## Table of outward shift of the neighbours and maximum gap near the Fermi level, point defects in crystals that contain magnesium

Here are outward shift of the neighbours and maximum gap near the Fermi level of 7 point defects in crystals that contain magnesium. Every number comes from a PBEsol calculation in Quantum ESPRESSO 7.5.

| crystal | crystal structure | defect | mean outward shift of neighbours (Å) | max. gap near the Fermi level (eV) |
|---|---|---|---|---|
| Mg2SiGeO6 | R3 | Ge vacancy, cell of 39 atoms | 0.193 | 3.776 |
| MgSe | rock salt | Mg vacancy, cell of 31 atoms | 0.053 | 1.686 |
| MgGeO3 | C2/m | Ge-on-Mg antisite, cell of 30 atoms | 0.051 | 1.260 |
| MgCrO4 | Cmcm | Mg-on-Cr antisite, cell of 36 atoms | 0.038 | 0.790 |
| MgZnO2 | R-3m | Zn-on-Mg antisite, +2.4% biaxial strain in the (0001) plane, cell of 28 atoms | 0.021 | 2.020 |
| MgZn4CdO6 | Cm | Mg-on-Zn antisite (site 3 of 4), cell of 24 atoms | -0.004 | 0.774 |
| MgZn2O3 | P3m1 | O vacancy (site 1 of 6), cell of 35 atoms | -0.087 | 0.750 |

The largest maximum gap near the Fermi level in the table belongs to the Ge vacancy in Mg2SiGeO6 (3.776 eV), the smallest to the O vacancy in MgZn2O3 (0.750 eV). Maximum gap near the Fermi level tends to follow outward shift of the neighbours: the entries with a larger outward shift of the neighbours mostly show a larger maximum gap near the Fermi level. The Ge-on-Mg antisite in MgGeO3 goes against this: its outward shift of the neighbours is larger than that of the Zn-on-Mg antisite in MgZnO2 (0.051 Å against 0.021 Å), yet its maximum gap near the Fermi level is smaller (1.260 eV against 2.020 eV).